## Degree of spin polarisation near the Fermi level and net spin moment per atom across crystals of space group P4mm

For 9 crystals of space group P4mm we calculated the degree of spin polarisation near the Fermi level and net spin moment per atom with r2SCAN in GPAW, and the table collects those values. The mean atomic mass isn't something we calculated. It follows directly from the formula.

| crystal | degree of spin polarisation (%) | mean atomic mass (u) | net moment per atom (μB) |
|---|---|---|---|
| Ti2Cu5AgW2 | 9 | 89 | 0.1 |
| Ti2Cu5AgMo2 | 4 | 71 | 0.1 |
| Al5CoNi3Cu | 3 | 43 | 0.1 |
| Ti2Ta2Cu5Ag | 9 | 88 | 0.1 |
| Ba2VPN4 | 36 | 52 | 0.1 |
| TiTaCoRu | 48 | 97 | 0.4 |
| FeCoNiPt | 52 | 92 | 1.6 |
| Fe5Ni2Pd2Pt | 59 | 80 | 1.8 |
| Fe5Co2Ni2Pt | 59 | 71 | 2.1 |

So net spin moment per atom and degree of spin polarisation near the Fermi level tend to rise together, and a larger net spin moment per atom generally means a higher degree of spin polarisation near the Fermi level. For the degree of spin polarisation near the Fermi level, the 4 crystals that contain copper give a mean of 6 %, and all the others a mean of 51 %.